Below you'll find distance to the site's neighbours and change in volume per atom for 7 tin-doped crystals. These are calculated values (PET-OMat-S, run in UPET 0.3.1).

| crystal | crystal structure | defect | mean distance to neighbours (Å) | change in volume (%) |
|---|---|---|---|---|
| Al3GaO6 | R3 | Sn-doped, cell of 40 atoms | 2.0735 | 2.4 |
| MoN | P6_3mc | Sn-doped, cell of 32 atoms | 2.3117 | 1.9 |
| Al2Ga3As5 | R3m | Sn-doped, cell of 30 atoms | 2.6021 | 1.8 |
| NaAlSi | Cmme | Sn-doped, −1% biaxial strain in the (110) plane, cell of 24 atoms | 2.7941 | 1.7 |
| TiVO3 | R3c | Sn-doped, cell of 40 atoms | 2.1097 | 1.6 |
| PbS | rock salt | Sn-doped, cell of 32 atoms | 3.0912 | 1.3 |
| Sc2Se3 | R-3 | Sn-doped, cell of 40 atoms | 2.8253 | 0.8 |

At the top end for change in volume per atom is Sn-doped Al3GaO6 with 2.4 %. At the bottom is Sn-doped Sc2Se3 with 0.8 %. The distance to the site's neighbours and the change in volume per atom tend to move in opposite directions here. Where the distance to the site's neighbours is larger, the change in volume per atom is usually smaller. Sn-doped Al2Ga3As5 doesn't fit that tendency. Its distance to the site's neighbours is larger than that of Sn-doped TiVO3 (2.6021 Å against 2.1097 Å), yet its change in volume per atom is larger (1.8 % against 1.6 %). A similar distance to the site's neighbours doesn't mean a similar change in volume per atom here. Sn-doped Al3GaO6 and Sn-doped TiVO3 have 2.0735 Å and 2.1097 Å, but 2.4 % and 1.6 %. For the 3 crystals that contain aluminium, the mean change in volume per atom is 2.0 %. For all the others it is 1.4 %.